The workflow computed volume per atom and density for 8 crystals that contain hafnium. It used PBEsol as the method and VASP 6.6.1 as the program. The results are collected in the following table. The chemical formula alone gives the mean atomic mass. It is listed for reference, not as a calculated result.

```
crystal,structure,volume per atom (Å³),density (g/cm³),mean atomic mass (u)
HfTiAl4O10,Amm2,10.6,4.8,30.9
Na2HfMoO6,R3,11.9,5.8,41.6
HfAl2O5,Cmcm,11.0,5.9,39.1
Hf2FeNiO6,R3,11.2,8.4,56.8
HfNb3Ge4,Pmmn,16.9,9.2,93.5
HfRuN2,P3m1,11.2,11.4,76.9
Hf2Ga,I4/mcm,19.1,12.4,142.2
Hf3O,P6_322,16.6,13.8,137.9
```

Crystals with a larger volume per atom mostly have a higher mean atomic mass as well. The tendency does not hold for every pair. For Na2HfMoO6, the volume per atom is larger than for HfRuN2 (11.9 Å³ and 11.2 Å³), but the mean atomic mass is lower (41.6 u and 76.9 u). The largest volume per atom in the table is that of Hf2Ga, 19.1 Å³. The smallest is that of HfTiAl4O10, 10.6 Å³. Averaged over the 5 crystals that contain oxygen, the volume per atom is 12.3 Å³. Averaged over the others, it is 15.7 Å³.